## Comparing band gaps across crystals of space group Pbam

For 10 crystals of space group Pbam, we worked out the band gaps. The method was PBE, and the program was VASP. The table shows the values. Unlike the other columns, the mean atomic mass is not calculated. It is taken from the formula.

```
crystal   band gap (eV)  mean atomic mass (u)
Al4Bi2O9           2.84                  44.7
In3Pd5             0.00                 109.6
Ca2V2O5            0.00                  29.1
Ca2GeO4            2.65                  31.0
Ca2PbO4            1.47                  50.2
Ti3Rh5             0.00                  82.3
Mg3Pd5             0.00                  75.6
Ca2SnO4            2.71                  37.6
La2SnS5            0.00                  69.6
HfPbO3             2.74                  86.7
```

In the series Ca2GeO4 2.65 eV, Ca2SnO4 2.71 eV, Ca2PbO4 1.47 eV, one element moves down its group. The band gap does not change in one direction only. The band gap does not tell us much about the mean atomic mass in this table. There is no clear pattern. For band gap, Ca2SnO4 and HfPbO3 are almost equal (2.71 eV and 2.74 eV). For mean atomic mass, they are clearly apart (37.6 u and 86.7 u). Of the crystals in the table, 6 contain oxygen. On average, their band gap is 2.07 eV. For the remaining ones it is 0.00 eV. Calculated band gaps with PBE usually come out smaller than measured ones.